Calculated with optB86b-vdW in VASP: maximum atomic spin moments of 9 crystals that contain iron. These calculations used structures already relaxed with PBEsol. No calculation went into the mean atomic mass. It is taken from the formula.

```
crystal    structure  mean atomic mass (u)  max. spin moment of an atom (μB)
Sc3FeC4         Immm                 29.84                              0.51
FeNi3B2         Fmm2                 42.26                              1.59
FeCo2NiB2       Fmm2                 42.34                              1.81
Fe3Ge       P6_3/mmc                 60.04                              2.08
Fe3Sn       P6_3/mmc                 71.56                              2.19
FeNi            Fmmm                 57.27                              2.56
Fe2Co3Ni3       Pmmm                 58.07                              2.67
Fe4Co3Rh      P4/mmm                 62.89                              2.78
MnFePt6       P4/mmm                160.16                              3.72
```

Mostly, the mean atomic mass is higher in crystals whose maximum atomic spin moment is larger. The tendency does not always hold. For FeNi, the maximum atomic spin moment is larger than for Fe3Ge (2.56 μB against 2.08 μB), and still its mean atomic mass is lower (57.27 u against 60.04 u).